## Results for crystals that contain gallium: elastic constant C13 and shear modulus

Here are 11 crystals that contain gallium. For each one we give the elastic constant C13 and shear modulus, calculated with optB88-vdW in SIESTA 5.4.2.

| crystal | structure | C13 (GPa) | shear modulus (GPa) |
|---|---|---|---|
| GaBN2 | R3m | 100.0 | 124.73 |
| GaBAsP | R3m | 35.1 | 67.75 |
| GaF3 | R-3c | 53.0 | 48.29 |
| YGaN2 | R-3m | 89.0 | 41.89 |
| GaInAs2 | P-4m2 | 39.2 | 28.77 |
| GaInSbP | R3m | 25.5 | 28.59 |
| GaInSb2 | P-4m2 | 30.8 | 21.06 |
| GaP | P6_3/mmc | 4.9 | 20.75 |
| GaInS2 | P-6m2 | 15.9 | 19.97 |
| GaInS2 | R3m | 12.8 | 17.48 |
| Ga3InSe2S2 | P3m1 | 12.5 | 16.97 |

The shear modulus spans a range from 16.97 GPa for Ga3InSe2S2 to 124.73 GPa for GaBN2. Compare the shear modulus with the elastic constant C13. On the whole, a higher shear modulus comes with a higher elastic constant C13. The tendency does not always hold. For GaBAsP the shear modulus is 67.75 GPa, for YGaN2 it is 41.89 GPa. The elastic constant C13 of GaBAsP is 35.1 GPa, which is lower than the 89.0 GPa of YGaN2. Compare GaP with GaInS2 (R3m) as well. For GaP, the shear modulus is higher: 20.75 GPa against 17.48 GPa. The elastic constant C13 of GaP is lower all the same, with 4.9 GPa against 12.8 GPa. Among the crystals that contain indium, 6 in all, the mean shear modulus is 22.14 GPa. Among the others it is 60.68 GPa. A calculated crystal is not always a real one. Calculations of this kind do not show whether all of these can be made, and some exist only on paper.